Calculated density of states near the Fermi level and work function of films that contain aluminium

For 11 films that contain aluminium, the density of states near the Fermi level and work function listed here come from calculations with optB88-vdW, carried out in SIESTA. The geometry of each crystal came from an earlier relaxation with PBEsol, a method other than the one used for the values here.

\begin{tabular}{lrrrr}
\hline
crystal & crystal structure & film & DOS within 0.2 eV of the Fermi level (states/eV per atom) & work function (eV) \\
\hline
AlNi3(111) & Cu3Au type & 6.1 Å & 1.031 & 4.73 \\
Ti2AlC(11-20) & P6\_3/mmc & 4.6 Å & 0.833 & 3.49 \\
TiAlRu2(110) & Heusler & 8.5 Å & 0.674 & 4.53 \\
Al2CoNi(100) & P2\_1 & 13.7 Å & 0.639 & 4.49 \\
VAl3O6(0001) & – & 9 Å, V at the surface & 0.509 & 3.25 \\
Al6Co(100) & I4/mmm & 5.6 Å & 0.489 & 4.05 \\
Al3Ni(010) & Pnma & 7.3 Å & 0.483 & 3.70 \\
Al2NiRh(110) & P4/mmm & 10.4 Å & 0.464 & 4.70 \\
Al2InCu2(010) & – & 9 Å, In at the surface & 0.371 & 3.97 \\
Al2Cu2Sn(010) & – & 9 Å, Sn at the surface & 0.355 & 4.18 \\
AlPd(110) & CsCl type & 10.8 Å & 0.329 & 4.73 \\
\hline
\end{tabular}

The highest density of states near the Fermi level in the table belongs to AlNi3(111), at 1.031 states/eV per atom, while AlPd(110) sits at the other end with 0.329 states/eV per atom. The work function and the density of states near the Fermi level show no clear connection in this table. Close as AlNi3(111) and Al2NiRh(110) are in work function (4.73 eV and 4.70 eV), they stand well apart in density of states near the Fermi level: 1.031 states/eV per atom for AlNi3(111), 0.464 states/eV per atom for Al2NiRh(110).